The following table gives calculated values for 17 crystals that contain silicon: the band gaps, obtained with PBEsol0 in PySCF. All crystal structures had first been relaxed with r2SCAN, and the calculations start from these. The mean atomic mass is simply worked out from the formula, not obtained from the calculations.

```
crystal	structure	band gap (eV)	mean atomic mass (u)
Si3Ge4Sn	Pmm2	1.467	62
SiC	P-6m2	2.172	20
SiSn	zinc blende	1.731	73
Si3Sn	P3m1	1.029	51
Si7Sn	Amm2	1.479	39
Si7Ge	P-43m	1.767	34
FeSi	P2_13	2.204	42
RuSi	P2_13	1.375	65
SiGeO4	Cmmm	5.637	27
SiGe	P-6m2	1.466	50
SiGe3	P3m1	1.197	61
SiSn	P-6m2	1.286	73
Si5Ge3	Amm2	1.609	45
SiGe3	P-4m2	1.469	61
Si3Ge	P3m1	1.531	39
SiGe	zinc blende	1.710	50
SiGe2C3	P3m1	2.163	35
```

Of the crystals in the table, SiGeO4 has the largest band gap (5.637 eV) and Si3Sn has the smallest band gap (1.029 eV). On the whole, the mean atomic mass and the band gap move in opposite directions: where the mean atomic mass is higher, the band gap is mostly smaller. The trend does not hold for SiSn (zinc blende) and SiGe (P-6m2). Although SiSn (zinc blende) has the higher mean atomic mass, 73 u compared with 50 u, its band gap of 1.731 eV is larger than that of SiGe (P-6m2), 1.466 eV.